A table of outward shift of the neighbours, gap between filled and empty levels and maximum shift of a host atom for point defects in crystals that contain oxygen

Listed below are 7 point defects in crystals that contain oxygen with their outward shift of the neighbours, gap between filled and empty levels and maximum shift of a host atom, each worked out in VASP 6.6.1 with PBE.

| crystal | crystal structure | defect | mean outward shift of neighbours (Å) | gap between filled and empty levels (eV) | max. shift of a host atom (Å) |
|---|---|---|---|---|---|
| SiO2 | P2_13 | O vacancy (site 1 of 2), cell of 23 atoms | -0.26 | 5.554 | 0.8 |
| AlGaO3 | Cm | Al-on-Ga antisite (4-fold site), cell of 30 atoms | -0.07 | 3.137 | 0.1 |
| MgZn3O4 | P-43m | Mg-on-Zn antisite, cell of 32 atoms | -0.02 | 1.401 | 0.0 |
| MgZnO2 | R-3m | O vacancy (next to 6 Zn), cell of 31 atoms | -0.08 | 1.400 | 0.5 |
| HfO2 | Pca2_1 | O vacancy (4-fold site), cell of 23 atoms | -0.01 | 1.379 | 0.1 |
| LiO | P6_3/mmc | Li vacancy (site 2 of 2), cell of 31 atoms | 0.01 | 0.000 | 0.1 |
| AlGa2InO6 | R3 | Al vacancy, cell of 39 atoms | 0.21 | 0.000 | 0.2 |

A larger outward shift of the neighbours mostly goes with a smaller gap between filled and empty levels in this table, although the trend is not strict. The Al-on-Ga antisite in AlGaO3 goes against this: its outward shift of the neighbours is larger than that of the O vacancy in MgZnO2 (-0.07 Å against -0.08 Å), yet its gap between filled and empty levels is larger (3.137 eV against 1.400 eV).